This table holds calculated formation energy and band gap for 15 crystals that contain scandium. The method is PW91, and the program is VASP 6.6.1. The column with the mean atomic mass needs no calculation. The formula fixes it.

| crystal | structure | formation energy (eV/atom) | mean atomic mass (u) | band gap (eV) |
|---|---|---|---|---|
| ScHgC2 | P4/nmm | 0.2721 | 67.39 | 0.000 |
| ScNb2 | P6_3/mmc | 0.2652 | 76.92 | 0.000 |
| ScAgC2 | P4/nmm | 0.1316 | 44.21 | 0.000 |
| ScNbFe2Mo2 | Imm2 | −0.0695 | 73.58 | 0.000 |
| ScVSbP | P6_3mc | −0.8138 | 62.16 | 0.000 |
| ScAlGa2N4 | Pm | −0.9913 | 33.43 | 2.629 |
| ScN | rock salt | −1.9735 | 29.48 | 0.000 |
| ScTaPb2O6 | Fm-3m | −2.4585 | 73.63 | 2.585 |
| Cs2Sc2SO3 | R-3m | −2.5057 | 54.47 | 2.992 |
| ScInO3 | P6_3/mmc | −2.5834 | 41.55 | 2.223 |
| ScAlO3 | cubic perovskite | −2.9620 | 23.99 | 1.428 |
| Sc2AlGaO6 | P-6m2 | −3.0686 | 28.26 | 3.025 |
| LaYSc2O6 | P4/mmm | −3.3007 | 41.37 | 2.578 |
| ScGaF6 | R-3 | −3.3207 | 28.58 | 6.309 |
| MgSc2O4 | spinel | −3.3877 | 25.46 | 3.833 |

ScAlGa2N4 and ScTaPb2O6 have nearly the same band gap, 2.629 eV and 2.585 eV, but clearly different formation energies: −0.9913 eV/atom against −2.4585 eV/atom. Crystals with a larger band gap mostly have a lower formation energy. ScAlGa2N4 and ScAlO3 go against this. ScAlGa2N4 has the larger band gap, 2.629 eV to 1.428 eV, while its formation energy of −0.9913 eV/atom is higher than the −2.9620 eV/atom of ScAlO3. The same thing happens with Cs2Sc2SO3 and LaYSc2O6. The band gap of Cs2Sc2SO3 is larger (2.992 eV against 2.578 eV), but its formation energy, −2.5057 eV/atom, is higher than that of LaYSc2O6, which is −3.3007 eV/atom. Averaged over the 3 crystals that contain gallium, the band gap is 3.988 eV. Over the remaining ones it is 1.303 eV.